What follows is a table of densities of states near the Fermi level for 8 crystals of space group P-6m2, computed with PBEsol in SIESTA. The crystal structures themselves had been relaxed beforehand with a different method, rev-vdW-DF2. Only the mean atomic mass is not a calculated value here. It is taken from the formula of each crystal.

```
crystal,mean atomic mass (u),DOS within 0.2 eV of the Fermi level (states/eV per atom)
VMoTe4,109.55,0.25
HfTeSe,128.35,0.35
VFeBr2N2,49.10,0.37
VMnBr2N2,48.95,0.45
TaWTe4,145.86,0.53
WAsBr,112.89,0.75
VNiBr2N2,49.58,0.87
MoAsBr,83.59,0.94
```

The mean atomic mass does not follow the density of states near the Fermi level in any obvious way in this set. The 3 crystals that contain tellurium have a mean density of states near the Fermi level of 0.38 states/eV per atom, the others one of 0.68 states/eV per atom. These calculations say nothing about whether every one of these crystals can be synthesised, and some exist only on paper.